### Data brief on point defects in crystals that contain niobium: density of states near the Fermi level and defect formation energy

This brief covers 18 point defects in crystals that contain niobium. The density of states near the Fermi level and defect formation energy in the table come from my PBEsol calculations in Quantum ESPRESSO 7.5.

| crystal | crystal structure | defect | DOS within 0.4 eV of the Fermi level (states/eV per atom) | defect formation energy (eV) |
|---|---|---|---|---|
| NbMoN2 | P-6m2 | Nb vacancy, cell of 35 atoms | 0.4 | 0.7 |
| TaNb3N4 | Pmm2 | Nb vacancy (site 2 of 3), cell of 31 atoms | 0.2 | 2.1 |
| TaNbAl6 | C2/m | Ta-on-Al antisite (next to 8 Al, 2 Nb and 2 Ta), cell of 24 atoms | 0.3 | 1.3 |
| ZrTiNbN3 | I4mm | Nb-on-Zr antisite, cell of 30 atoms | 0.4 | 1.3 |
| Ta2NbN3 | P-6 | N vacancy, cell of 35 atoms | 0.2 | 3.6 |
| NbW2CN2 | P-6m2 | W-on-Nb antisite, cell of 24 atoms | 0.3 | 2.1 |
| Ti2NbN3 | I4/mmm | Nb vacancy, cell of 29 atoms | 0.4 | 1.4 |
| TaNb2CN2 | P-6m2 | Nb-on-Ta antisite, +1.5% biaxial strain in the (0001) plane, cell of 24 atoms | 0.4 | 0.0 |
| Nb2N | P-31m | O interstitial, cell of 28 atoms | 0.5 | −1.5 |
| Nb2W2C3 | I4/mmm | C vacancy (next to 4 Nb and 2 W), cell of 34 atoms | 0.5 | 0.5 |
| Nb2AlC | P6_3/mmc | Nb interstitial, cell of 33 atoms | 0.4 | 3.2 |
| Nb3MoN4 | P-6m2 | N vacancy (next to 3 Mo and 3 Nb), cell of 31 atoms | 0.4 | 1.3 |
| TiNbMoSi6 | P2 | Ti vacancy, cell of 35 atoms | 0.3 | 3.8 |
| TiNb2MoN4 | Pmm2 | Nb vacancy (site 2 of 2), cell of 31 atoms | 0.3 | 2.0 |
| Ta2NbC3 | I4/mmm | Nb vacancy, cell of 29 atoms | 0.3 | 4.3 |
| Sr2TiNbO6 | Fm-3m | Sr vacancy, cell of 29 atoms | 0.1 | 3.6 |
| Nb2WCN2 | P3m1 | N vacancy (next to 6 Nb), cell of 23 atoms | 0.3 | 4.6 |
| Ti4Nb3Al9 | P4/mmm | Ti-on-Nb antisite (site 1 of 2), cell of 32 atoms | 0.6 | −0.3 |

Where the density of states near the Fermi level is higher, the defect formation energy is usually lower. Compare the Nb interstitial in Nb2AlC with the Ta-on-Al antisite in TaNbAl6: the Nb interstitial in Nb2AlC has the higher density of states near the Fermi level (0.4 states/eV per atom versus 0.3 states/eV per atom), but a defect formation energy (3.2 eV) that is higher than that of the Ta-on-Al antisite in TaNbAl6 (1.3 eV). The N vacancy in Nb2WCN2 has the highest defect formation energy here (4.6 eV), while the O interstitial in Nb2N has the lowest (−1.5 eV). All defects are neutral. Their energies refer to atoms exchanged with the pure elements.